The table below lists the Fermi velocity and formation energy of 10 crystals that contain zinc, all calculated with PBEsol in ABINIT.

```json
[
  {"crystal": "ZnAl (Cmmm)", "mean Fermi velocity (×10⁵ m/s)": 13.4, "formation energy (eV/atom)": 0.089},
  {"crystal": "ZnCuO2 (P3m1)", "mean Fermi velocity (×10⁵ m/s)": 2.1, "formation energy (eV/atom)": -0.916},
  {"crystal": "ZnCu (P4/mmm)", "mean Fermi velocity (×10⁵ m/s)": 13.2, "formation energy (eV/atom)": -0.098},
  {"crystal": "TaZn3 (Cu3Au type)", "mean Fermi velocity (×10⁵ m/s)": 6.0, "formation energy (eV/atom)": -0.086},
  {"crystal": "ZnCu (R-3m)", "mean Fermi velocity (×10⁵ m/s)": 11.3, "formation energy (eV/atom)": -0.066},
  {"crystal": "ZnNi (P4/mmm)", "mean Fermi velocity (×10⁵ m/s)": 7.2, "formation energy (eV/atom)": -0.273},
  {"crystal": "ZnCuO2 (R3m)", "mean Fermi velocity (×10⁵ m/s)": 2.3, "formation energy (eV/atom)": -0.920},
  {"crystal": "ZnCo2Ge (Heusler)", "mean Fermi velocity (×10⁵ m/s)": 2.7, "formation energy (eV/atom)": -0.192},
  {"crystal": "Mg2Zn (antifluorite)", "mean Fermi velocity (×10⁵ m/s)": 9.2, "formation energy (eV/atom)": 0.065},
  {"crystal": "ZnNiSb (half-Heusler)", "mean Fermi velocity (×10⁵ m/s)": 8.5, "formation energy (eV/atom)": -0.238}
]
```

On the whole, the Fermi velocity goes up with the formation energy: where the formation energy is higher, the Fermi velocity tends to be higher too. The tendency does not hold everywhere. Compare TaZn3 and ZnNiSb: the formation energy is -0.086 eV/atom for TaZn3 and -0.238 eV/atom for ZnNiSb, while the Fermi velocity is 6.0 ×10⁵ m/s for TaZn3 and 8.5 ×10⁵ m/s for ZnNiSb, so the Fermi velocity of TaZn3 is lower. A similar exception appears for ZnCo2Ge and ZnNi. Here the formation energy of ZnCo2Ge is higher, -0.192 eV/atom against -0.273 eV/atom for ZnNi, but the Fermi velocity of ZnCo2Ge is lower: 2.7 ×10⁵ m/s compared with 7.2 ×10⁵ m/s.